### Results for point defects in crystals that contain scandium: maximum shift of a host atom and outward shift of the neighbours

Calculated with r2SCAN in VASP, the maximum shift of a host atom and outward shift of the neighbours of 7 point defects in crystals that contain scandium are collected in the table below.

```
crystal	crystal structure	defect	max. shift of a host atom (Å)	mean outward shift of neighbours (Å)
ScInN2	Pmm2	Sc-on-In antisite (site 1 of 3), cell of 24 atoms	0.072	-0.049
YSc2In3N6	Cm	N vacancy (next to 3 In, 2 Sc and 1 Y), cell of 23 atoms	0.122	0.024
YSc2In2N5	R3m	Y-on-Sc antisite (site 2 of 2), cell of 30 atoms	0.075	0.067
YScAlN3	Cm	Y vacancy (site 2 of 2), cell of 23 atoms	0.177	0.069
YSc3Al2N6	P3m1	Sc vacancy (site 2 of 3), cell of 47 atoms	0.122	0.101
ScNiSb	half-Heusler	Sc-on-Ni antisite, cell of 24 atoms	0.273	0.168
YSc4N5	C2/m	Sc vacancy (site 2 of 2), cell of 29 atoms	0.211	0.173
```

In most pairs, the crystal with the larger outward shift of the neighbours also has the larger maximum shift of a host atom. The tendency fails for the Y-on-Sc antisite in YSc2In2N5 and the N vacancy in YSc2In3N6. Although the Y-on-Sc antisite in YSc2In2N5 has the larger outward shift of the neighbours, 0.067 Å against 0.024 Å, its maximum shift of a host atom of 0.075 Å is smaller than the 0.122 Å of the N vacancy in YSc2In3N6. The largest outward shift of the neighbours in the table belongs to the Sc vacancy in YSc4N5, at 0.173 Å, and the smallest to the Sc-on-In antisite in ScInN2, at -0.049 Å.